## Calculated density of states near the Fermi level and mean nearest-neighbour distance for crystals of space group P-62m

PBEsol calculations in SIESTA supply the density of states near the Fermi level and mean nearest-neighbour distance for the 15 crystals of space group P-62m of this table.

| crystal | DOS within 0.2 eV of the Fermi level (states/eV per atom) | mean nearest-neighbour distance (Å) |
|---|---|---|
| Ta2WN3 | 0.488 | 2.05 |
| Ta2RuN3 | 0.421 | 2.06 |
| NbN | 0.146 | 2.08 |
| ZrO | 0.055 | 2.18 |
| Ni6Si2C | 0.306 | 2.18 |
| Ni6Si2B | 0.452 | 2.22 |
| Ta2NbP3 | 0.371 | 2.42 |
| ZnCuSi | 0.353 | 2.44 |
| Ti3Pd3Si2Ge | 0.522 | 2.51 |
| HfGaNi | 0.307 | 2.54 |
| ScCuSi | 0.198 | 2.55 |
| ZrGaNi | 0.389 | 2.56 |
| HfMoSi | 1.024 | 2.61 |
| CaCdPb | 0.202 | 3.07 |
| LiMg2 | 0.412 | 3.08 |

No clear link between the mean nearest-neighbour distance and the density of states near the Fermi level appears in these data. The density of states near the Fermi level ranges from 0.055 states/eV per atom for ZrO to 1.024 states/eV per atom for HfMoSi.